### Films that contain arsenic: electron affinity, minimum direct gap and mean nearest-neighbour distance

The table we put together listed the electron affinity, minimum direct gap and mean nearest-neighbour distance of 9 films that contain arsenic, all calculated with PBEsol in the unnamed plane-wave code.

```
crystal               crystal structure                    film  electron affinity (eV)  minimum direct gap (eV)  mean nearest-neighbour distance (Å)
In5Sb2AsP2(11-20)                   R3m                   4.4 Å                     3.7                     1.60                                2.582
Al3In3SbAs3P2(10-10)               P31m                  12.4 Å                     4.0                     1.21                                2.455
AlGa2In2As5(11-20)                  R3m                   8.3 Å                     4.0                     1.17                                2.475
Cd4As2S(11-20)                     P3m1                   6.7 Å                     4.2                     1.08                                2.502
GaInAs2(11-20)                      R3m                   8.3 Å                     3.9                     1.02                                2.486
Al2GaBSb2As2(010)                    Cm                   8.0 Å                     4.3                     0.92                                2.311
Si3As3N(0001)                    P6_3/m                   7.7 Å                     4.2                     0.62                                2.037
InAs(10-10)                    wurtzite                  18.7 Å                     4.6                     0.29                                2.615
PaSbAs(100)                           –  9 Å, As at the surface                     4.2                     0.24                                2.874
```

Crystals whose electron affinity was larger usually had a minimum direct gap that was smaller, with some exceptions. Take Al2GaBSb2As2(010) and PaSbAs(100). Al2GaBSb2As2(010) had a larger electron affinity (4.3 eV vs. 4.2 eV) but a larger minimum direct gap (0.92 eV vs. 0.24 eV), which went against the trend. Of all the crystals, InAs(10-10) had the largest electron affinity, 4.6 eV, and In5Sb2AsP2(11-20) had the smallest electron affinity, 3.7 eV.